**Table of calculated volume per atom and density: crystals of space group P6/mmm**

This memo collects calculated volume per atom and density for 10 crystals of space group P6/mmm. The calculations were run with PBE+D3(BJ) in VASP 6.6.1. No calculation was needed for the mean atomic mass, since it follows from the formula.

\begin{tabular}{lrrr}
\hline
crystal & volume per atom (Å³) & mean atomic mass (u) & density (g/cm³) \\
\hline
HC2 & 9.6 & 8 & 1.44 \\
C & 9.3 & 12 & 2.15 \\
SrC8 & 11.5 & 20 & 2.96 \\
Mg & 23.9 & 24 & 1.69 \\
NaP6 & 21.3 & 30 & 2.33 \\
ScSi2 & 16.2 & 34 & 3.45 \\
LiSe6 & 24.4 & 69 & 4.67 \\
CoSn & 16.6 & 89 & 8.89 \\
Zr & 22.2 & 91 & 6.82 \\
TaN & 11.4 & 97 & 14.15 \\
\hline
\end{tabular}

In most cases, a higher mean atomic mass goes together with a higher density. One exception: Mg has a higher mean atomic mass than C (24 u against 12 u), while the density of Mg is lower (1.69 g/cm³ against 2.15 g/cm³). The volume per atom explains the result. At 23.9 Å³, the atoms of Mg take up more room than those of C, at 9.3 Å³. Since density is mean atomic mass divided by volume per atom, this makes Mg the less dense crystal despite its heavier atoms.